## Crystals with the zinc-blende structure: calculated elastic constant C11, longitudinal speed of sound and lattice parameter a

In the following table you will find 7 crystals with the zinc-blende structure together with their elastic constant C11, longitudinal speed of sound and lattice parameter a. All of these numbers were calculated with PET-OMAD-S in UPET.

| crystal | C11 (GPa) | longitudinal speed of sound (km/s) | a (Å) |
|---|---|---|---|
| HgTe | 42.5 | 2.5 | 6.521 |
| GaBi | 50.7 | 2.8 | 6.326 |
| GePb | 45.6 | 2.7 | 6.323 |
| ZnSe | 85.2 | 4.3 | 5.635 |
| CuBr | 61.1 | 3.5 | 5.587 |
| GaP | 119.0 | 5.8 | 5.438 |
| SiC | 368.2 | 11.7 | 4.358 |

As a tendency, the elastic constant C11 falls as the lattice parameter a rises in this table. Compare GaBi with GePb. Although GaBi has the larger lattice parameter a, 6.326 Å against 6.323 Å, its elastic constant C11 of 50.7 GPa is higher than that of GePb, 45.6 GPa.